For 6 point defects in crystals that contain silicon, the distance to the site's neighbours and maximum gap near the Fermi level were calculated with HSEsol, using the unnamed plane-wave code, and are given below.

| crystal | crystal structure | defect | mean distance to neighbours (Å) | max. gap near the Fermi level (eV) |
|---|---|---|---|---|
| Ag2HgSiS4 | I-42m | Ga-doped, cell of 32 atoms | 2.463 | 0.659 |
| BaSi2 | Pnma | Ru-doped, cell of 24 atoms | 2.432 | 0.290 |
| Si | Cmcm | Co-doped, cell of 60 atoms | 2.302 | 0.520 |
| SiC | R3m | 3.12% Se | 2.297 | 0.666 |
| Y2Si2O7 | C2/m | 25% Sc | 2.125 | 6.636 |
| SiO2 | Ibam | H-doped, cell of 54 atoms | 1.796 | 3.860 |

No crystal in the table had a distance to the site's neighbours above that of Ga-doped Ag2HgSiS4, which was 2.463 Å, or below that of H-doped SiO2, which was 1.796 Å. In most cases, a larger maximum gap near the Fermi level went with a smaller distance to the site's neighbours. The tendency did not hold for Ga-doped Ag2HgSiS4 and Ru-doped BaSi2. Ga-doped Ag2HgSiS4 had a maximum gap near the Fermi level of 0.659 eV and a distance to the site's neighbours of 2.463 Å, while Ru-doped BaSi2 had 0.290 eV and 2.432 Å, so the larger maximum gap near the Fermi level came with the larger distance to the site's neighbours.